## Crystals that contain sulfur, effective electron mass and minimum direct gap from calculation

For 12 crystals that contain sulfur, effective electron mass and minimum direct gap were computed at the rev-vdW-DF2 level using CP2K and are summarized in the table. Crystal structures were relaxed beforehand with r2SCAN+D3(BJ).

| crystal | structure | electron mass (mₑ) | minimum direct gap (eV) |
|---|---|---|---|
| Ga3In3Se4S2 | Cm | 0.121 | 0.6 |
| WMo3Te2S6 | Imm2 | 0.518 | 0.6 |
| ZrHf3Se3S5 | Cm | 0.545 | 0.7 |
| ZrHf3Se3S5 | Pm | 0.464 | 0.9 |
| HfSeS | P2_1/m | 0.737 | 0.9 |
| HfPtS4 | P2/m | 0.418 | 1.0 |
| WMo3Se2S6 | Imm2 | 0.627 | 1.1 |
| Hf2Sn2Se5S3 | Cm | 0.758 | 1.1 |
| Sn2SeS3 | P3m1 | 0.346 | 1.1 |
| Hf2Se3S | P3m1 | 0.496 | 1.3 |
| Mo2TeS3 | Cm | 0.621 | 1.3 |
| GaInSeS | Cm | 0.254 | 1.5 |

The effective electron mass ranges from 0.121 mₑ for Ga3In3Se4S2 to 0.758 mₑ for Hf2Sn2Se5S3. No correlation between effective electron mass and minimum direct gap can be identified from these values.